What follows is a table of mean nearest-neighbour distance and Debye temperature for 11 crystals that contain boron, computed with PET-OMAD-S in UPET 0.3.1.

| crystal | mean nearest-neighbour distance (Å) | elastic Debye temperature (K) |
|---|---|---|
| SrB6 (Pm-3m) | 1.89 | 867 |
| Ti2VB6 (R-3m) | 1.93 | 1161 |
| Y2MgB6 (R-3m) | 2.09 | 797 |
| OsB2 (P6_3/mmc) | 1.97 | 575 |
| Mo2BAs (P-6m2) | 2.34 | 558 |
| LuY2B6 (R-3m) | 2.12 | 675 |
| InB2P3 (I-4m2) | 2.08 | 516 |
| GaB3N4 (P-43m) | 1.65 | 1201 |
| B5Sb4As (R3m) | 2.20 | 442 |
| Al6GaBSb8 (P-42m) | 2.55 | 277 |
| GaBAs2 (P-4m2) | 2.21 | 413 |

On the whole, the mean nearest-neighbour distance goes down as the Debye temperature goes up: where the Debye temperature is higher, the mean nearest-neighbour distance is mostly smaller. An example that does not fit is Y2MgB6, whose Debye temperature of 797 K is higher than the 575 K of OsB2, while its mean nearest-neighbour distance, at 2.09 Å, is larger than the 1.97 Å of OsB2. Mo2BAs and B5Sb4As go against the trend as well. The Debye temperature of Mo2BAs is higher (558 K compared with 442 K), but its mean nearest-neighbour distance (2.34 Å) is larger than that of B5Sb4As (2.20 Å). If you separate out the 3 crystals that contain arsenic, their mean Debye temperature is 471 K, compared with 759 K for the rest. The Debye temperature is highest for GaB3N4 (1201 K) and lowest for Al6GaBSb8 (277 K).